The following 6 crystals of space group Amm2 were calculated with PBEsol, using Quantum ESPRESSO 7.5. For each crystal the table shows the volume per atom, maximum atomic spin moment and formation energy.

| crystal | volume per atom (Å³) | max. spin moment of an atom (μB) | formation energy (eV/atom) |
|---|---|---|---|
| FeCuBC | 8.0 | 1.1 | 0.33 |
| VPbH8 | 8.3 | 1.9 | 0.33 |
| Hf4TiCrC2N4 | 11.0 | 2.2 | −1.41 |
| Fe2Co2NiPt | 11.6 | 2.8 | −0.06 |
| Fe3CoCuPd | 11.8 | 2.8 | 0.05 |
| MnNi2Pd3Ge3 | 13.7 | 3.6 | −0.34 |

The maximum atomic spin moment and the volume per atom tend to go together in this table: a larger maximum atomic spin moment usually comes with a larger volume per atom. The volume per atom ranges from 8.0 Å³ for FeCuBC to 13.7 Å³ for MnNi2Pd3Ge3.